### Computed data for crystals of space group Pm that contain carbon: lattice parameter a, formation energy and lattice parameter b

We calculated the lattice parameter a, formation energy and lattice parameter b of 10 crystals of space group Pm that contain carbon with PBE in the unnamed plane-wave code. The table collects the results.

```
crystal	a (Å)	formation energy (eV/atom)	b (Å)
ZrHf6TiC2N6	5.5859	-1.5206	3.2221
Si5SnC6	5.5141	-0.0226	3.1759
HfSi5C6	5.4933	-0.1358	3.1658
TaSi5C6	5.4772	-0.0698	3.1358
Si7SnC8	5.4719	-0.0761	3.1520
Si3GeSnC3	5.3425	0.2585	3.2293
ZrSi3Ge2C2	5.1951	-0.0204	3.0698
TaSi3Ge2C2	5.1264	0.1005	2.9942
TiTa2CN2	5.1011	-0.8925	2.9148
TaNbC	4.9735	-0.6062	3.1299
```

Where the lattice parameter a is larger, the lattice parameter b is mostly larger as well. HfSi5C6 runs against this tendency: its lattice parameter a is larger than that of Si3GeSnC3 (5.4933 Å vs. 5.3425 Å), but its lattice parameter b is smaller (3.1658 Å vs. 3.2293 Å).